## Formation energies calculated for crystals of space group Cm

Using GPAW, the formation energies were calculated at the r2SCAN level for 7 crystals of space group Cm, and the values are summarised in the following table. The mean atomic mass given in the table is derived from the composition alone and is not a result of the calculations.

```json
[
  {"crystal": "In5Ag4Sn3", "formation energy (eV/atom)": 0.024, "mean atomic mass (u)": 113.48},
  {"crystal": "Al2GaIn2SbAs4", "formation energy (eV/atom)": -0.426, "mean atomic mass (u)": 77.48},
  {"crystal": "GaAlAs2", "formation energy (eV/atom)": -0.534, "mean atomic mass (u)": 61.64},
  {"crystal": "Al5SbAs5P", "formation energy (eV/atom)": -0.425, "mean atomic mass (u)": 55.19},
  {"crystal": "NaLaZrHfO6", "formation energy (eV/atom)": -3.487, "mean atomic mass (u)": 52.76},
  {"crystal": "Al3SbPN", "formation energy (eV/atom)": -0.575, "mean atomic mass (u)": 41.28},
  {"crystal": "Al5InN6", "formation energy (eV/atom)": -1.305, "mean atomic mass (u)": 27.81}
]
```

The highest formation energy in the table is that of In5Ag4Sn3 (0.024 eV/atom), and the lowest is that of NaLaZrHfO6 (−3.487 eV/atom). A higher formation energy is, on the whole, accompanied by a higher mean atomic mass. The comparison of Al5SbAs5P with Al2GaIn2SbAs4 runs counter to this trend. Although Al5SbAs5P has the higher formation energy of the two (−0.425 eV/atom against −0.426 eV/atom), its mean atomic mass is lower (55.19 u against 77.48 u).